### Values of density and band gap in crystals that contain rubidium

Calculations with optB88-vdW in CP2K 2026.2 supplied the density and band gap of the 11 crystals that contain rubidium shown in the table.

| crystal | structure | density (g/cm³) | band gap (eV) |
|---|---|---|---|
| Rb2S | antifluorite | 2.893 | 1.9 |
| RbScO2 | R-3m | 4.562 | 3.2 |
| CsRbH2 | P4/mmm | 3.101 | 2.1 |
| Rb4SeS | P4/mmm | 3.052 | 1.7 |
| Rb2IBr | P4/mmm | 3.447 | 3.9 |
| Rb2Se | antifluorite | 3.187 | 1.6 |
| Rb2Sn2O3 | R-3m | 4.490 | 1.2 |
| CsRbHf2Cu2N4 | I-42m | 6.584 | 0.4 |
| RbI | rock salt | 3.569 | 3.8 |
| Rb3Sr | Cu3Au type | 1.820 | 0.0 |
| Rb2PtC2 | P-3m1 | 4.882 | 1.1 |

CsRbHf2Cu2N4 shows the highest density in the table (6.584 g/cm³), while Rb3Sr shows the lowest density (1.820 g/cm³). No consistent trend connects the density with the band gap in this table. The density hardly distinguishes RbScO2 from Rb2Sn2O3, at 4.562 g/cm³ and 4.490 g/cm³, whereas the band gap differs clearly: 3.2 eV against 1.2 eV.